A table of minimum direct gaps for crystals of four elements

Below are calculated values of the minimum direct gaps for 7 crystals of four elements, obtained with HSE06@PBE in GPAW 26.7.0. Each structure was first relaxed with PBEsol, and these calculations started from the result. The column of mean atomic masses is derived from the formulas, not from the calculations.

| crystal | structure | mean atomic mass (u) | minimum direct gap (eV) |
|---|---|---|---|
| SrHfAl2O6 | Imm2 | 41.6 | 5.943 |
| Ca2ZrHfO6 | P4/mmm | 44.6 | 5.761 |
| BaCaZr2O6 | Pm | 45.6 | 5.442 |
| Hf2SiPbO8 | Imm2 | 60.0 | 2.724 |
| TaAlPb2O6 | P4/mmm | 71.8 | 2.912 |
| BaSrAsI | R3m | 106.7 | 2.026 |
| Sn2PbTe2Se | P3m1 | 129.8 | 0.195 |

The minimum direct gap and the mean atomic mass broadly move in opposite directions: a larger minimum direct gap usually comes with a lower mean atomic mass. TaAlPb2O6 and Hf2SiPbO8 go against this tendency: with a minimum direct gap of 2.912 eV, TaAlPb2O6 exceeds Hf2SiPbO8 (2.724 eV) in this respect, yet its mean atomic mass, 71.8 u, is higher than that of Hf2SiPbO8, 60.0 u. The 3 crystals that contain lead have a mean minimum direct gap of 1.944 eV, compared with 4.793 eV for the others. Of all the crystals listed, SrHfAl2O6 has the largest minimum direct gap (5.943 eV) and Sn2PbTe2Se the smallest (0.195 eV).